Below are the band gap, volume per atom and density of 15 crystals of space group R-3m that contain sulfur, all calculated in VASP at the r2SCAN level.

```
crystal     band gap (eV)  volume per atom (Å³)  density (g/cm³)
RbLuS2               2.67                  26.2              5.1
Zn2SeS               0.00                  17.5              5.7
NaInS2               2.31                  20.9              4.0
CsLaS2               2.84                  32.9              4.2
SnPb4S5              0.42                  26.2              7.0
NaLuS2               2.68                  21.6              5.0
Ge4SnSe3S2           0.00                  22.0              5.4
CsIrS2               0.00                  25.9              6.2
AlAuS2               2.00                  19.3              6.2
KInS2                2.50                  24.0              3.8
Hg2TeS               0.00                  24.7              9.4
LiInS2               2.16                  18.7              4.1
Mg4SnSe3S2           1.29                  20.6              4.2
Ge4TeS3              0.15                  21.3              5.0
Ni3Pb2S2             0.00                  17.8              8.7
```

Down one group (LiInS2 2.16 eV, NaInS2 2.31 eV, KInS2 2.50 eV), the band gap increases at every step. Crystals with a higher density mostly have a smaller band gap. Compare SnPb4S5 and Ge4SnSe3S2: the density is 7.0 g/cm³ against 5.4 g/cm³, so higher for SnPb4S5, but the band gap of SnPb4S5, 0.42 eV, is larger than the 0.00 eV of Ge4SnSe3S2.